## Mean nearest-neighbour distance, density and band gap for a set of crystals of space group R3

Here are 10 crystals of space group R3 with their mean nearest-neighbour distance, density and band gap. None of these numbers were measured. They come from PBE calculations run in the unnamed code.

| crystal | mean nearest-neighbour distance (Å) | density (g/cm³) | band gap (eV) |
|---|---|---|---|
| Li7NbO6 | 1.935 | 2.99 | 3.8 |
| HfTiGaCuO6 | 1.952 | 6.85 | 1.1 |
| ScAl2BiO6 | 1.971 | 6.25 | 3.0 |
| LuGa3O6 | 1.978 | 7.27 | 2.6 |
| TiMn2SnO6 | 2.006 | 5.30 | 0.8 |
| Co4Si3Ge | 2.331 | 7.24 | 0.0 |
| Si7Ge | 2.355 | 2.97 | 0.0 |
| Co3PtSi3Ge | 2.382 | 9.00 | 0.0 |
| Y3Au3SeS5 | 2.599 | 6.03 | 0.0 |
| Pt4Bi7Sb | 2.783 | 12.50 | 0.0 |

Sort the crystals by band gap, and the mean nearest-neighbour distance mostly falls as you go. Not every crystal fits. ScAl2BiO6 has a larger band gap than HfTiGaCuO6, 3.0 eV against 1.1 eV. Yet its mean nearest-neighbour distance is larger, 1.971 Å against 1.952 Å.